# Crystals of two elements: density, volume per atom and formation energy

Values of density, volume per atom and formation energy for 11 crystals of two elements are given below. They were computed with SevenNet 0.13.0 using SevenNet-l3i5.

```
crystal             density (g/cm³)  volume per atom (Å³)  formation energy (eV/atom)
SrCl2 (I4_1/amd)               2.32                 37.89                       -2.50
Ge3Sn (Pmn2_1)                 5.24                 26.66                        0.02
Al3S2 (R32)                    1.97                 24.45                       -0.08
Si3Sn (Pmma)                   3.56                 23.64                        0.11
PdTe (NiAs type)               8.79                 22.11                       -0.37
NbIn (R-3m)                    8.40                 20.52                        0.16
Cu5Sn3 (P-6m2)                 8.19                 17.08                        0.11
LiAg (CsCl type)               5.89                 16.18                       -0.22
CoSi (NiAs type)               5.72                 12.64                       -0.34
MnCu3 (Cu3Au type)             8.11                 12.57                        0.10
PtO2 (Pnnm)                   11.23                 11.19                       -0.45
```

Volume per atom and density tend to move in opposite directions across the table. PdTe departs from the tendency relative to CoSi: volume per atom 22.11 Å³ against 12.64 Å³, density 8.79 g/cm³ against 5.72 g/cm³. Its density is thus higher although its volume per atom is larger. PdTe is denser than CoSi even though its volume per atom is larger. The reason is that its atoms are heavier on average: 117.01 u against 43.51 u. Another case: NbIn has a larger volume per atom than LiAg (20.52 Å³ vs. 16.18 Å³), while the density of NbIn (8.40 g/cm³) is higher than that of LiAg (5.89 g/cm³). The higher density of NbIn relative to LiAg, despite a larger volume per atom, follows from its heavier atoms (103.86 u against 57.41 u on average).